Formation energies of crystals that contain germanium

I calculated the formation energies of 12 crystals that contain germanium with PBE, running Quantum ESPRESSO, and set out the values in the table below. Note that only the mean atomic mass is not calculated here: it is determined by the formula.

| crystal | structure | formation energy (eV/atom) | mean atomic mass (u) |
|---|---|---|---|
| Ge2PbTe3 | P-3m1 | −0.17 | 122.54 |
| GeSb2Te3Se | Imm2 | −0.06 | 111.13 |
| Ge4SnTe5 | I4/mmm | −0.10 | 104.72 |
| Ru2SiGe | P2_1/m | −0.38 | 75.71 |
| Si4Ge7Sn3 | R3m | 0.09 | 69.78 |
| TiSi2Ge4Sn | P-42m | 0.20 | 64.16 |
| Ni7PtSi3Ge | Pm | −0.47 | 63.57 |
| Ni2Pd2Si3Ge | Pm | −0.45 | 60.89 |
| Si5Ge2Sn | R3m | 0.09 | 50.55 |
| Hf2SiGeO8 | I-4 | −2.80 | 48.81 |
| ZrGeO4 | Cmmm | −2.39 | 37.98 |
| Si6GeC | Cm | 0.17 | 31.64 |

No crystal in the table exceeds TiSi2Ge4Sn in formation energy (0.20 eV/atom), and none falls below Hf2SiGeO8 (−2.80 eV/atom). For these crystals, formation energy and mean atomic mass seem to vary independently of one another. The mean formation energy is 0.07 eV/atom for the 4 crystals that contain tin and −0.82 eV/atom for all the others. Some of these crystals exist only on paper, and calculations of this kind cannot settle whether all of them can be made.